Work function, in-plane Young's modulus, mean nearest-neighbour distance and band gap of single layers

Below are 7 single layers with their work function, in-plane Young's modulus, mean nearest-neighbour distance and band gap, each calculated with LDA using SIESTA 5.4.2.

```
crystal,work function (eV),in-plane Young's modulus (N/m),mean nearest-neighbour distance (Å),band gap (eV)
NbSeS,5.912,92.41,2.50,0.0
IrO2,6.532,144.18,1.99,0.0
TiTe2,5.079,44.87,2.74,0.0
AgF,7.325,15.98,2.33,0.0
RuO2,6.481,38.99,1.97,0.0
Si,4.646,70.14,2.25,0.0
GeSe2,5.694,51.75,2.57,0.0
```

In-plane Young's modulus and work function show no clear relation in this table. The in-plane Young's modulus is highest for IrO2 (144.18 N/m) and lowest for AgF (15.98 N/m).